**Computed maximum shift of a host atom and maximum gap near the Fermi level of point defects in crystals that contain indium**

Each row of the table is one of 12 point defects in crystals that contain indium, and the columns give the maximum shift of a host atom and maximum gap near the Fermi level. All values come from calculations with PBEsol, run in VASP.

```
crystal          crystal structure                                               defect  max. shift of a host atom (Å)  max. gap near the Fermi level (eV)
Sc2AlInO6                       R3                     H interstitial, cell of 41 atoms                            0.3                                3.36
Al5InP6                       C222                    Cu interstitial, cell of 25 atoms                            0.1                                1.26
InAlN2                       I-42d                    In interstitial, cell of 33 atoms                            1.2                                1.16
GaIn2N3                         Pm            N vacancy (site 4 of 6), cell of 23 atoms                            0.2                                0.91
Y2Sc3InN6                     C2/m                   In-on-Y antisite, cell of 24 atoms                            0.1                                0.90
Sc3InN4                       Cmmm                         In vacancy, cell of 31 atoms                            0.1                                0.77
ScInN2                        R-3m  N vacancy (next to 3 In and 3 Sc), cell of 31 atoms                            0.1                                0.74
Sc3Al3GaIn4BN12                 P3            N vacancy (site 1 of 8), cell of 23 atoms                            0.5                                0.67
AlGa2In3N6                    P3m1    In-on-Ga antisite (site 2 of 2), cell of 36 atoms                            0.2                                0.43
AlGaInAs3                     P3m1                  Al-on-Ga antisite, cell of 24 atoms                            0.0                                0.29
Al5In2As7                    I-4m2           As vacancy (site 2 of 4), cell of 27 atoms                            1.1                                0.27
LiInSe2                      I-42d                  Se-on-Li antisite, cell of 32 atoms                            0.9                                0.22
```

The H interstitial in Sc2AlInO6 has the largest maximum gap near the Fermi level in this set, 3.36 eV, while the Se-on-Li antisite in LiInSe2 has the smallest, 0.22 eV. Knowing the maximum shift of a host atom of a crystal in this set does not tell you much about its maximum gap near the Fermi level.